Here we look at 13 crystals that contain arsenic. Their linear thermal expansion coefficient at 300 K, formation energy and estimated Vickers hardness, as listed below, are results of calculations with PBEsol, performed in VASP 6.6.1.

| crystal | linear thermal expansion at 300 K (×10⁻⁶/K) | formation energy (eV/atom) | estimated Vickers hardness (GPa) |
|---|---|---|---|
| Ga2AsN (P-4m2) | 6.55 | -0.1467 | 7.3 |
| Ga4Sb3As (P-43m) | 6.27 | -0.1492 | 4.9 |
| GaIn3As4 (P-43m) | 5.60 | -0.2108 | 4.3 |
| Ga3AlAs4 (P-43m) | 5.49 | -0.3426 | 6.3 |
| Al2GaSb2As (I-4m2) | 4.74 | -0.1915 | 4.9 |
| Al2GaAs3 (I-4m2) | 4.64 | -0.3926 | 6.1 |
| Al2InSbAs2 (I-4m2) | 4.46 | -0.2267 | 4.7 |
| AlInSbAs (P3m1) | 4.24 | -0.1682 | 4.0 |
| Al3SbAs2 (I-4m2) | 4.01 | -0.2978 | 5.3 |
| AlIn4As5 (I-4m2) | 3.97 | -0.2324 | 4.3 |
| Al2BAsP2 (I-4m2) | 3.76 | -0.2190 | 8.0 |
| Al6As5N (P31m) | 3.75 | -0.5205 | 6.5 |
| Al4AsP3 (R3m) | 3.33 | -0.5337 | 6.7 |

There is a general tendency for the linear thermal expansion coefficient at 300 K to be larger where the formation energy is higher. The tendency does not hold for every pair. Compare Al2BAsP2 and Al2GaAs3: Al2BAsP2 has the higher formation energy (-0.2190 eV/atom against -0.3926 eV/atom), while its linear thermal expansion coefficient at 300 K is smaller (3.76 ×10⁻⁶/K against 4.64 ×10⁻⁶/K). Among these crystals, the linear thermal expansion coefficient at 300 K is largest for Ga2AsN and smallest for Al4AsP3, with values of 6.55 ×10⁻⁶/K and 3.33 ×10⁻⁶/K respectively. It is useful to divide the table into two groups. For the 10 crystals that contain aluminium, the mean linear thermal expansion coefficient at 300 K is 4.24 ×10⁻⁶/K. For the other crystals it is 6.14 ×10⁻⁶/K.